Results for crystals that contain sulfur: band gap and effective electron mass

The table lists the band gap and effective electron mass of 16 crystals that contain sulfur, which we calculate with PBE in GPAW. A relaxation with PBEsol provides the crystal structures for these calculations.

| crystal | structure | band gap (eV) | electron mass (mₑ) |
|---|---|---|---|
| FeSeS | Pmn2_1 | 0.6 | 1.463 |
| ZnPbS2 | P-4m2 | 0.6 | 0.339 |
| KMnAgS2 | I-4m2 | 0.7 | 1.832 |
| FeRuS4 | P2/m | 0.8 | 0.622 |
| K4Se3S3 | P1 | 0.9 | 0.485 |
| Bi4SeS5 | P2_1/m | 1.1 | 0.408 |
| BeHgS2 | P-4m2 | 1.2 | 0.169 |
| K2S3 | Pnma | 1.2 | 0.710 |
| NaS | P6_3/mmc | 1.3 | 0.505 |
| AlCd2AgS4 | Pmn2_1 | 1.5 | 0.176 |
| SiGe2S6 | C2 | 1.6 | 0.534 |
| CaPbS2 | R-3m | 1.7 | 0.269 |
| Si2GeS6 | C2 | 1.8 | 0.626 |
| Ge2SeS3 | C2 | 2.0 | 0.707 |
| Mg6TeSeS4 | P3 | 2.8 | 0.245 |
| MgSiS3 | Cc | 2.8 | 0.806 |

- KMnAgS2 has the largest effective electron mass in the table, 1.832 mₑ, and BeHgS2 has the smallest effective electron mass, 0.169 mₑ.
- The effective electron mass does not follow the band gap in any clear way in this set.
- Averaged over the 3 crystals that contain potassium, the effective electron mass is 1.009 mₑ, against 0.528 mₑ for the remaining crystals.